We calculated surface energy and density of states near the Fermi level for 12 films that contain nitrogen with PBEsol in GPAW, and the results are collected in the table below.

```
crystal           crystal structure    film  surface energy (J/m²)  DOS within 0.2 eV of the Fermi level (states/eV per atom)
Ba2N(11-20)                    R-3m   9.8 Å                    0.4                                                       0.45
ZnSnN2(11-20)                 P-6m2   3.6 Å                    1.1                                                       0.22
TaMoN2(11-20)                  P3m1   9.2 Å                    1.3                                                       0.39
TiNb2CN2(010)                  Imm2   4.3 Å                    1.7                                                       0.58
RuMoN2(11-20)              P6_3/mmc   7.1 Å                    2.0                                                       0.58
HfMoN2(11-20)                 P-6m2   5.9 Å                    2.5                                                       0.60
Ti2NO(11-20)                   R-3m   9.0 Å                    2.6                                                       0.69
NbVN2(11-20)                  P-6m2   4.3 Å                    2.8                                                       0.86
Zr2Hf2CN3(11-20)              P-3m1   6.3 Å                    3.0                                                       0.65
HfWCN(11-20)                   P3m1   7.4 Å                    3.1                                                       0.54
Zr2CN(100)                   P4/nmm   8.2 Å                    3.3                                                       0.35
Nb3V2N5(010)                   Amm2  21.4 Å                    3.4                                                       0.31
```

Knowing the surface energy of a crystal here tells you little about its density of states near the Fermi level. The highest density of states near the Fermi level in the table belongs to NbVN2(11-20), at 0.86 states/eV per atom, and the lowest to ZnSnN2(11-20), at 0.22 states/eV per atom.